Calculated density of states near the Fermi level and change in volume per atom for point defects in crystals that contain carbon

Each row is one of 14 point defects in crystals that contain carbon. The columns hold the density of states near the Fermi level and change in volume per atom. We calculated them in the unnamed code with PBEsol.

| crystal | crystal structure | defect | DOS within 0.4 eV of the Fermi level (states/eV per atom) | change in volume (%) |
|---|---|---|---|---|
| Ga2CO | R3m | F-doped, cell of 28 atoms | 0.106 | 2.22 |
| Si9GeSnC | Cm | 3.7% Co | 0.192 | −1.17 |
| TiC | rock salt | Se-doped, cell of 54 atoms | 0.194 | 2.48 |
| TaSi2C3 | P3m1 | Nb-doped, cell of 48 atoms | 0.216 | −0.05 |
| Zr3NbC2N2 | R-3m | Mo-doped, cell of 32 atoms | 0.310 | −0.57 |
| Ti3GeC2 | P6_3/mmc | Sb-doped, cell of 48 atoms | 0.314 | 0.96 |
| ZrTa6C7 | R-3m | 16.7% Mo | 0.329 | −1.09 |
| Nb5C2N3 | P-6m2 | Cl-doped, cell of 40 atoms | 0.341 | 1.69 |
| Th3B2C3 | P2/m | O-doped, cell of 32 atoms | 0.346 | −0.61 |
| Zr2W2C3 | R3m | V-doped, cell of 28 atoms | 0.392 | −0.42 |
| WMoSi2C4 | P3m1 | Ga-doped, cell of 32 atoms | 0.395 | 1.02 |
| LaBC | I4mm | Ba-doped, cell of 24 atoms | 0.421 | 2.28 |
| V2AlC | P6_3/mmc | P-doped, cell of 32 atoms | 0.598 | 3.04 |
| Y8C3N | R-3m | 3.12% Hf | 0.817 | −1.07 |

P-doped V2AlC has the largest change in volume per atom in the table, at 3.04 %. Si9GeSnC with 3.7% Co has the smallest change in volume per atom, at −1.17 %. The density of states near the Fermi level and the change in volume per atom do not follow each other in any clear way in this set.